## Fermi velocity, density of states near the Fermi level, formation energy and lattice parameter a for a set of crystals with the antifluorite structure

VASP was used to compute the Fermi velocity, density of states near the Fermi level, formation energy and lattice parameter a of 10 crystals with the antifluorite structure with PBEsol. The table collects the results.

| crystal | mean Fermi velocity (×10⁵ m/s) | DOS within 0.2 eV of the Fermi level (states/eV per atom) | formation energy (eV/atom) | a (Å) |
|---|---|---|---|---|
| Al2W | 3.8 | 1.1 | 0.729 | 6.0522 |
| Pt2P | 3.8 | 0.9 | −0.261 | 5.6950 |
| Ni2Si | 4.4 | 0.7 | −0.433 | 5.2552 |
| Si2Sn | 10.9 | 0.6 | 0.691 | 6.4716 |
| Mg2Ni | 7.7 | 0.4 | 0.090 | 6.0731 |
| In2Cu | 12.7 | 0.3 | −0.028 | 6.2625 |
| Ga2Cu | 12.5 | 0.3 | −0.108 | 5.7435 |
| Rh2P | 8.8 | 0.3 | −0.810 | 5.4830 |
| Ir2P | 9.8 | 0.3 | −0.434 | 5.5402 |
| Zn2Pb | 10.5 | 0.3 | 0.326 | 6.5187 |

The lattice parameter a ranges from 5.2552 Å for Ni2Si up to 6.5187 Å for Zn2Pb. As a rule, the formation energy goes up with the lattice parameter a. It is a tendency, not a law. The tendency does not hold for In2Cu and Al2W. With 6.2625 Å against 6.0522 Å, In2Cu has the larger lattice parameter a, but with −0.028 eV/atom against 0.729 eV/atom, its formation energy is lower.